# Table of computed density, longitudinal speed of sound and Poisson's ratio for crystals of space group C2/m

Listed below are 8 crystals of space group C2/m together with their density, longitudinal speed of sound and Poisson's ratio. These quantities were computed with EAM, and the calculations were run in LAMMPS 22 Jul 2025.

```
crystal	density (g/cm³)	longitudinal speed of sound (km/s)	Poisson's ratio
TaW6	18.92	5.024	0.2888
Ta2W3	18.28	4.740	0.3070
Fe9CoPt2	11.44	5.431	0.3248
Ni4Pd	9.61	5.032	0.3283
Cu2AgPt	13.07	3.744	0.3534
Co3Pd	9.59	5.111	0.3545
AgAu3Pd4	14.77	3.843	0.3965
TaW2Mo	16.45	5.104	0.2996
```

In general, the Poisson's ratio tends to be lower where the density is higher. AgAu3Pd4 and Ni4Pd do not follow the tendency. The density is 14.77 g/cm³ for AgAu3Pd4 and 9.61 g/cm³ for Ni4Pd, so higher for AgAu3Pd4, while the Poisson's ratio of AgAu3Pd4 (0.3965) is higher than that of Ni4Pd (0.3283). On average, the density is 17.88 g/cm³ for the 3 crystals that contain tantalum and 11.70 g/cm³ for the others. The density ranges from 9.59 g/cm³ for Co3Pd to 18.92 g/cm³ for TaW6.